### Crystals of space group Cm that contain phosphorus, calculated formation energy, band gap and effective hole mass

Below are formation energy, band gap and effective hole mass of 10 crystals of space group Cm that contain phosphorus. We calculated them with GPAW at the PBE level. PBE usually underestimates band gaps relative to measurements.

```
crystal,formation energy (eV/atom),band gap (eV),hole mass (mₑ)
Ag2P2TeS5,-0.113,1.063,1.074
Cs4Sb3P3,-0.417,0.516,0.582
Cs4Sb3AsP2,-0.403,0.469,0.551
YAl3P2N2,-0.883,0.766,0.531
YAl3P3N,-0.873,1.239,0.490
Al5InP6,-0.560,1.760,0.406
B6PN5,-0.701,1.357,0.341
Al12SbAs8P3,-0.482,1.362,0.264
Al12Sb3As8P,-0.398,1.275,0.230
Ca2Mg4Bi3P,-0.625,0.500,0.152
```

The formation energy ranges from -0.883 eV/atom for YAl3P2N2 to -0.113 eV/atom for Ag2P2TeS5. The formation energy does not follow the effective hole mass in any obvious way.